We consider 13 crystals of space group R-3m. Their elastic constant C44 and elastic constant C11, given in the table, are results of PET-MAD-S 1.6 calculations carried out in UPET.

| crystal | C44 (GPa) | C11 (GPa) |
|---|---|---|
| ScVC2 | 182.5 | 431.14 |
| Zn2AsI | 8.5 | 93.45 |
| SrMgCl4 | 25.2 | 40.26 |
| TiVGe2 | 110.4 | 190.62 |
| Li2Ga4PtRh | 26.4 | 175.43 |
| ScZrH4 | 56.6 | 181.32 |
| MgSn2Bi2 | 24.0 | 70.67 |
| HgPbTe2 | 6.1 | 56.52 |
| HfTa2Nb2C5 | 203.5 | 461.69 |
| CsRbH2 | 12.8 | 22.47 |
| Hf3PtS8 | 20.1 | 90.15 |
| K4CdAs2 | 3.2 | 29.36 |
| Na4AsF | 11.8 | 36.31 |

In most cases, the crystals whose elastic constant C11 is higher are also those whose elastic constant C44 is higher. Consider, as a counterexample, Zn2AsI and SrMgCl4. The elastic constant C11 is 93.45 GPa for Zn2AsI and 40.26 GPa for SrMgCl4, whereas the elastic constant C44 is 8.5 GPa and 25.2 GPa, so the elastic constant C44 of Zn2AsI is lower despite its higher elastic constant C11. Among these crystals, HfTa2Nb2C5 has the highest elastic constant C11 and CsRbH2 the lowest.